Results for crystals that contain arsenic: elastic constant C44, longitudinal speed of sound, mean nearest-neighbour distance and elastic constant C12

Using SevenNet with SevenNet-0, I calculated the elastic constant C44, longitudinal speed of sound, mean nearest-neighbour distance and elastic constant C12 of 8 crystals that contain arsenic, and these are the values.

<table>
<tr><th>crystal</th><th>structure</th><th>C44 (GPa)</th><th>longitudinal speed of sound (km/s)</th><th>mean nearest-neighbour distance (Å)</th><th>C12 (GPa)</th></tr>
<tr><td>GaIn6As7</td><td>R3m</td><td>15.84</td><td>3.54</td><td>2.64</td><td>31.5</td></tr>
<tr><td>PdAs2</td><td>Pa-3</td><td>12.09</td><td>4.15</td><td>2.48</td><td>102.0</td></tr>
<tr><td>Al5As4P</td><td>I-4</td><td>45.54</td><td>6.07</td><td>2.43</td><td>51.5</td></tr>
<tr><td>Al4As3P</td><td>P3m1</td><td>31.48</td><td>6.03</td><td>2.44</td><td>54.1</td></tr>
<tr><td>B6Sb5As</td><td>P3m1</td><td>38.82</td><td>5.50</td><td>2.23</td><td>89.3</td></tr>
<tr><td>AlTlAsP</td><td>P3m1</td><td>14.25</td><td>3.98</td><td>2.51</td><td>43.7</td></tr>
<tr><td>HfTiAsC</td><td>P4/mmm</td><td>55.17</td><td>6.02</td><td>2.44</td><td>183.2</td></tr>
<tr><td>CdSiAs2</td><td>I-42d</td><td>21.42</td><td>4.11</td><td>2.47</td><td>53.0</td></tr>
</table>

Crystals with a larger mean nearest-neighbour distance mostly have a lower elastic constant C44. GaIn6As7 and PdAs2 go against this. GaIn6As7 has the larger mean nearest-neighbour distance of the two (2.64 Å against 2.48 Å), but its elastic constant C44 of 15.84 GPa is higher than the 12.09 GPa of PdAs2. The highest elastic constant C44 I found is that of HfTiAsC (55.17 GPa). The lowest elastic constant C44 is that of PdAs2 (12.09 GPa).